Here are density and volume per atom for 18 crystals of the CsCl type. The calculations used WC and were carried out in Quantum ESPRESSO. The mean atomic mass is not a result of the calculations. It follows from the formula.

```
crystal  mean atomic mass (u)  density (g/cm³)  volume per atom (Å³)
LaMg                    81.61            4.524                  30.0
YZn                     77.14            5.892                  21.7
MgAg                    66.09            6.181                  17.8
TiAl                    37.42            3.930                  15.8
TiPt                   121.47           12.973                  15.5
ZnAg                    86.62            9.425                  15.3
LiAg                    57.41            6.317                  15.1
MnPt                   125.01           14.179                  14.6
AlIr                   109.60           13.568                  13.4
IrSi                   110.15           13.767                  13.3
CoPt                   127.01           16.023                  13.2
FeRh                    79.38           10.031                  13.1
NiGe                    65.66            8.632                  12.6
ZnCu                    64.46            8.707                  12.3
MnNi                    56.82            7.960                  11.9
AlFe                    41.41            5.954                  11.5
AlCo                    42.96            6.345                  11.2
CoSi                    43.51            6.893                  10.5
```

Crystals with a higher mean atomic mass mostly have a higher density as well. LaMg and MnNi run against this tendency. The mean atomic mass of LaMg is higher, at 81.61 u against 56.82 u. Yet its density is lower, at 4.524 g/cm³ against 7.960 g/cm³. Compared with MnNi, the crystal LaMg has heavier atoms and a lower density. More room per atom explains this. The volumes per atom are 30.0 Å³ for LaMg and 11.9 Å³ for MnNi. The tendency also fails for YZn and CoSi. YZn has the higher mean atomic mass of the two, with 77.14 u compared to 43.51 u. Its density of 5.892 g/cm³ is nevertheless lower than the 6.893 g/cm³ of CoSi. Of the two, YZn has heavier atoms. It is still the less dense crystal. Its atoms take up more room, at 21.7 Å³ per atom against 10.5 Å³ for CoSi. Density is mean atomic mass divided by volume per atom, so this explains the difference. For the 3 crystals that contain platinum, the density averages 14.392 g/cm³. For all others it averages 7.875 g/cm³.